Using WC as implemented in FLEUR, we computed the minimum direct gaps of 6 crystals that contain silicon. The table below summarizes these values. All structures had previously been relaxed with PBE, a different method from the one used for the properties. The mean atomic mass in the table is not a calculated result, but follows directly from the chemical formula.

| crystal | structure | minimum direct gap (eV) | mean atomic mass (u) |
|---|---|---|---|
| Y2Si2O7 | C2/m | 4.75 | 31.5 |
| Si7GeSn2 | Cm | 0.45 | 50.7 |
| La3Si2N3O4 | Immm | 1.40 | 48.2 |
| OsSi | P2_13 | 0.54 | 109.2 |
| CaGaSiH | P3m1 | 1.22 | 34.7 |
| HgSiO3 | C2/m | 0.46 | 55.3 |

As a rule, though not without exceptions, a higher mean atomic mass goes along with a smaller minimum direct gap in this set. Compare OsSi with Si7GeSn2. The mean atomic mass is higher for OsSi (109.2 u against 50.7 u), but the minimum direct gap of OsSi is larger (0.54 eV against 0.45 eV). Averaged over the 3 crystals that contain oxygen, the minimum direct gap is 2.20 eV, compared with 0.74 eV for the remaining ones. Among these crystals, Y2Si2O7 has the largest minimum direct gap at 4.75 eV, while Si7GeSn2 has the smallest at 0.45 eV.